The mean nearest-neighbour distance and estimated Vickers hardness of 6 crystals that contain nitrogen were calculated with SevenNet-l3i5 by means of SevenNet 0.13.0. The values are reported in the table below.

| crystal | mean nearest-neighbour distance (Å) | estimated Vickers hardness (GPa) |
|---|---|---|
| Si3Ge2SnN8 (C2) | 1.783 | 14.38 |
| AlIn3N4 (P3m1) | 2.071 | 8.72 |
| AlGaIn6N8 (Cm) | 2.039 | 9.00 |
| SiGe2Sn3N8 (C2) | 1.861 | 8.90 |
| AlGa4InN6 (Cm) | 1.953 | 13.00 |
| Al2Ga3InN6 (P31m) | 1.948 | 13.48 |

Of all entries, the mean nearest-neighbour distance of AlIn3N4 is the largest, with 2.071 Å. The mean nearest-neighbour distance of Si3Ge2SnN8 is the smallest, with 1.783 Å. A tendency is seen for the estimated Vickers hardness to decrease as the mean nearest-neighbour distance increases: crystals with a larger mean nearest-neighbour distance mostly show a lower estimated Vickers hardness. An exception is provided by AlGa4InN6 and SiGe2Sn3N8. The mean nearest-neighbour distance is larger for AlGa4InN6, at 1.953 Å compared with 1.861 Å, yet the estimated Vickers hardness of AlGa4InN6 is higher, at 13.00 GPa compared with 8.90 GPa.